**Results for single layers: maximum atomic spin moment and ionisation energy**

Below are calculated values for 6 single layers. The table gives the maximum atomic spin moment and ionisation energy, computed with HSE03 in VASP 6.6.1. Before these calculations, the structures had been relaxed with PBEsol.

```json
[
  {"crystal": "CrGeTe3", "max. spin moment of an atom (μB)": 3.367, "ionisation energy (eV)": 5.099},
  {"crystal": "CrSiTe3", "max. spin moment of an atom (μB)": 3.349, "ionisation energy (eV)": 5.156},
  {"crystal": "NiSnBr4", "max. spin moment of an atom (μB)": 1.598, "ionisation energy (eV)": 6.059},
  {"crystal": "CoNiBr4", "max. spin moment of an atom (μB)": 2.615, "ionisation energy (eV)": 7.047},
  {"crystal": "MnCl2", "max. spin moment of an atom (μB)": 4.552, "ionisation energy (eV)": 7.521},
  {"crystal": "CoCl2", "max. spin moment of an atom (μB)": 2.648, "ionisation energy (eV)": 7.644}
]
```

Across these crystals, the ionisation energy says little about the maximum atomic spin moment. MnCl2 has the largest maximum atomic spin moment in the table, 4.552 μB. NiSnBr4 has the smallest, 1.598 μB.